### The work function and density of states near the Fermi level of films that contain indium

The following table gives the work function and density of states near the Fermi level of 10 films that contain indium. Every value in it was calculated with LDA in GPAW 26.7.0. These values rest on structures that had already been relaxed, using PBEsol rather than the present method.

```
crystal	crystal structure	film	work function (eV)	DOS within 0.2 eV of the Fermi level (states/eV per atom)
InAu2Sb(100)	Pmmn	8.7 Å	4.571	0.33
Ta3Al2In(110)	–	12 Å, In at the surface	4.308	0.52
AlGaInAu2(0001)	–	13 Å, Al at the surface	4.322	0.37
GaIn2Te3(110)	–	13 Å, Ga at the surface	4.740	0.46
InAg2Sn(010)	–	10 Å, In at the surface	4.452	0.39
In2PbTe3(110)	–	13 Å, Pb at the surface	4.299	0.34
Sc2In(10-10)	P6_3/mmc	4.3 Å	3.722	1.50
ZrHfIn2(010)	P2_1/m	8.2 Å	4.327	0.97
In3Ag2(110)	–	13 Å, Ag at the surface	4.559	0.36
In3W2(110)	–	13 Å, W at the surface	5.320	1.15
```

- I find the highest density of states near the Fermi level for Sc2In(10-10), at 1.50 states/eV per atom, and the lowest for InAu2Sb(100), at 0.33 states/eV per atom.
- In this set, the work function and the density of states near the Fermi level appear to vary independently of each other.
- The work function hardly separates AlGaInAu2(0001) from ZrHfIn2(010), at 4.322 eV and 4.327 eV, while the density of states near the Fermi level does, at 0.37 states/eV per atom and 0.97 states/eV per atom.